Table of maximum gap near the Fermi level and distance to the site's neighbours for phosphorus-doped crystals

For each of the 7 phosphorus-doped crystals below, the maximum gap near the Fermi level and distance to the site's neighbours were calculated with GFN1-xTB, using tblite.

```
crystal  crystal structure                                                                defect  max. gap near the Fermi level (eV)  mean distance to neighbours (Å)
C                  diamond                                             P-doped, cell of 32 atoms                                 5.8                            1.739
WSe2                     –                                      P-doped, sheet, cell of 36 atoms                                 2.0                            2.460
Si5SnC6                 Cm                                             P-doped, cell of 24 atoms                                 1.8                            2.291
WMoSe4                   –                                      P-doped, sheet, cell of 36 atoms                                 1.6                            2.482
MoSe2                  R3m  P-doped, −0.75% biaxial strain in the (0001) plane, cell of 36 atoms                                 0.9                            2.513
MoSeS               P6_3mc   P-doped, +1.5% biaxial strain in the (0001) plane, cell of 24 atoms                                 0.7                            2.513
Ge                P4_32_12                                             P-doped, cell of 24 atoms                                 0.4                            2.513
```

P-doped C has the largest maximum gap near the Fermi level in the table, at 5.8 eV, while P-doped Ge has the smallest, at 0.4 eV. Where the maximum gap near the Fermi level is larger, the distance to the site's neighbours is usually smaller, although the relation is not strict. P-doped WSe2 does not follow this pattern: its maximum gap near the Fermi level is larger than that of P-doped Si5SnC6 (2.0 eV against 1.8 eV), yet its distance to the site's neighbours is larger (2.460 Å against 2.291 Å).